For 11 crystals that contain calcium, the table shows the mean nearest-neighbour distance, Young's modulus and bulk modulus. These were obtained from PBEsol calculations in the unnamed plane-wave code.

| crystal | structure | mean nearest-neighbour distance (Å) | Young's modulus (GPa) | bulk modulus (GPa) |
|---|---|---|---|---|
| Sr3Ca4La | Im-3m | 3.8219 | 24.2 | 17 |
| Ca6AuSiN2 | Fm-3m | 2.5765 | 99.5 | 61 |
| CaLiGa | P-6m2 | 2.9082 | 34.9 | 28 |
| BaSr3CaO5 | Cm | 2.4592 | 132.6 | 91 |
| CaCuO2 | P4/mmm | 2.0499 | 182.1 | 135 |
| CaWS4 | I4_1/a | 2.3173 | 35.9 | 42 |
| Ca2Sb | I4/mmm | 3.1696 | 65.7 | 37 |
| Ca2VMnO6 | P4/mmm | 2.0051 | 271.1 | 182 |
| CaCd2 | P6_3/mmc | 3.0643 | 73.6 | 48 |
| BaCa2F6 | P-3m1 | 2.3536 | 77.5 | 74 |
| Ca6SiSnN2 | Fm-3m | 2.5951 | 97.4 | 60 |

The table shows an inverse link. A higher bulk modulus mostly comes with a smaller mean nearest-neighbour distance. Ca6AuSiN2 and CaWS4 go against this tendency. The bulk modulus of Ca6AuSiN2 is higher, 61 GPa against 42 GPa. Yet its mean nearest-neighbour distance is larger, 2.5765 Å against 2.3173 Å. The mean nearest-neighbour distance ranges from 2.0051 Å for Ca2VMnO6 to 3.8219 Å for Sr3Ca4La.

A calculated crystal is not necessarily one that can be made. These calculations do not decide this. Some of the crystals here are known only on paper.